## Computed formation energies for a set of crystals that contain titanium

For 13 crystals that contain titanium, the formation energies were calculated with LDA in Quantum ESPRESSO 7.5. The values are given below. Mean atomic masses are taken from the formulas, not from the calculations.

| crystal | formation energy (eV/atom) | mean atomic mass (u) |
|---|---|---|
| TiMo (Cmmm) | -0.119 | 71.9 |
| HfTiGe2O8 (I-4) | -2.826 | 41.6 |
| TiFeNiRe (P4mm) | -0.062 | 87.2 |
| NaLaTi2O6 (P4/mmm) | -3.424 | 35.4 |
| TiVSi4 (P2/c) | -0.611 | 35.2 |
| HfTiOs2As2 (Amm2) | -0.553 | 126.1 |
| TiSi3O8 (R3m) | -3.127 | 21.7 |
| Sr2TiSnO6 (P4mm) | -3.061 | 43.8 |
| HfTiCN (P-6m2) | -1.397 | 63.1 |
| Cs2TiBrCl5 (I4mm) | -2.059 | 63.4 |
| Zr2Hf2Ti3N7 (R3m) | -2.189 | 55.8 |
| Ti3NbAl2C2 (P-6m2) | -0.747 | 39.3 |
| La2Ti3AuSi4 (P-4m2) | -0.730 | 73.1 |

A higher formation energy tends to go with a higher mean atomic mass, though not in every case. Against the tendency, the mean atomic mass of TiVSi4 is lower than that of Zr2Hf2Ti3N7 (35.2 u against 55.8 u), although TiVSi4 has the higher formation energy (-0.611 eV/atom against -2.189 eV/atom).

Mean formation energy: -3.109 eV/atom for the 4 crystals that contain oxygen, -0.941 eV/atom for all others. The highest formation energy in the table is found for TiFeNiRe (-0.062 eV/atom), the lowest for NaLaTi2O6 (-3.424 eV/atom).